**Calculated substitution energy, density of states near the Fermi level and distance to the site's neighbours of gold-doped crystals that contain silicon**

For 8 gold-doped crystals that contain silicon, the substitution energy, density of states near the Fermi level and distance to the site's neighbours given below were obtained from r2SCAN calculations carried out in the unnamed plane-wave code.

<table>
<tr><th>crystal</th><th>crystal structure</th><th>defect</th><th>substitution energy (eV)</th><th>DOS within 0.4 eV of the Fermi level (states/eV per atom)</th><th>mean distance to neighbours (Å)</th></tr>
<tr><td>WSi2</td><td>I4/mmm</td><td>Au-doped, cell of 27 atoms</td><td>3.0</td><td>0.285</td><td>2.667</td></tr>
<tr><td>Co3Ni2Si10</td><td>C2/m</td><td>Au-doped, cell of 30 atoms</td><td>2.3</td><td>0.178</td><td>2.504</td></tr>
<tr><td>Co3NiSi8</td><td>Cmmm</td><td>Au-doped, cell of 24 atoms</td><td>2.3</td><td>0.184</td><td>2.492</td></tr>
<tr><td>Ta2Si</td><td>I4/mcm</td><td>Au-doped, cell of 24 atoms</td><td>2.1</td><td>0.553</td><td>2.678</td></tr>
<tr><td>PtSi</td><td>Pnma</td><td>Au-doped, cell of 32 atoms</td><td>2.0</td><td>0.243</td><td>2.720</td></tr>
<tr><td>Pt2Si3</td><td>P6_3/mmc</td><td>Au-doped, cell of 40 atoms</td><td>1.9</td><td>0.262</td><td>2.611</td></tr>
<tr><td>Co2PdPtSi4</td><td>Pm</td><td>Au-doped, cell of 32 atoms</td><td>1.7</td><td>0.242</td><td>2.629</td></tr>
<tr><td>Pd2Si</td><td>Pnma</td><td>Au-doped, cell of 24 atoms</td><td>1.4</td><td>0.170</td><td>2.500</td></tr>
</table>

The distance to the site's neighbours ranges from 2.492 Å for Au-doped Co3NiSi8 to 2.720 Å for Au-doped PtSi. Distance to the site's neighbours and density of states near the Fermi level are positively correlated in this set: crystals whose distance to the site's neighbours is larger mostly have a higher density of states near the Fermi level. This does not apply to every pair. Au-doped PtSi has a larger distance to the site's neighbours than Au-doped WSi2 (2.720 Å and 2.667 Å) and nevertheless a lower density of states near the Fermi level (0.243 states/eV per atom and 0.285 states/eV per atom). The 3 crystals that contain cobalt have a mean distance to the site's neighbours of 2.542 Å, compared with 2.635 Å for the others.